# Table of reflectance at 589 nm and median optical transition energy for crystals that contain oxygen

For 9 crystals that contain oxygen, we calculated the reflectance at 589 nm and median optical transition energy with TASK, using VASP, and gathered the results in the table. Before these calculations, the structures had been relaxed with r2SCAN. One property here is not a result of the calculations at all: the mean atomic mass follows from the formula alone.

| crystal | mean atomic mass (u) | reflectance at 589 nm (%) | median optical transition energy (eV) |
|---|---|---|---|
| Mn3MoO6 (R-3) | 35.7 | 17 | 1.49 |
| Mn3WO6 (R-3) | 44.5 | 24 | 6.30 |
| Ta2ZnO6 (P4_2/mnm) | 58.1 | 14 | 8.58 |
| Ba2HfTiO6 (P4/mmm) | 59.7 | 14 | 9.16 |
| PbTiO3 (cubic perovskite) | 60.6 | 21 | 6.59 |
| BaSnO3 (cubic perovskite) | 60.8 | 10 | 10.77 |
| Ba3PdO4 (I4/mmm) | 72.8 | 14 | 7.98 |
| HfSnPb2O6 (P4/mmm) | 80.8 | 14 | 7.84 |
| PdPb3O4 (I4/mmm) | 99.0 | 37 | 3.92 |

Here median optical transition energy and reflectance at 589 nm pull in opposite directions. Where the median optical transition energy is higher, the reflectance at 589 nm is usually lower. Mn3WO6 and Mn3MoO6 go against this trend. Mn3WO6 has the higher median optical transition energy (6.30 eV against 1.49 eV), yet its reflectance at 589 nm is higher, at 24 % against 17 %. Averaged over the 3 crystals that contain barium, the median optical transition energy is 9.30 eV. Averaged over all the others, it is 5.79 eV. BaSnO3 has the highest median optical transition energy in the table, at 10.77 eV, and Mn3MoO6 the lowest, at 1.49 eV.